## Minimum direct gaps of crystals of three elements

The following table gives calculated minimum direct gaps for 6 crystals of three elements. The calculations used PBE0 and were carried out with the unnamed code. Before the present calculations, each structure was relaxed with PBEsol. Unlike the other columns, the mean atomic mass is obtained from the formula alone.

```
crystal,structure,minimum direct gap (eV),mean atomic mass (u)
Al3GaO6,R3,7.516,24.7
Ca2VN3,C2/c,3.623,28.9
ScAsO4,I-4,7.160,30.6
ScGaN2,R-3m,3.155,35.7
Mg2SeS,R-3m,4.467,39.9
NaCd4P3,R-3m,1.288,70.7
```

In general, a higher mean atomic mass is accompanied by a smaller minimum direct gap, with some exceptions. The tendency does not hold for ScAsO4 and Ca2VN3. Although the mean atomic mass of ScAsO4 is higher (30.6 u compared with 28.9 u), its minimum direct gap, 7.160 eV, is larger than that of Ca2VN3, 3.623 eV. Al3GaO6 shows the largest minimum direct gap in the set, 7.516 eV, while NaCd4P3 shows the smallest, 1.288 eV.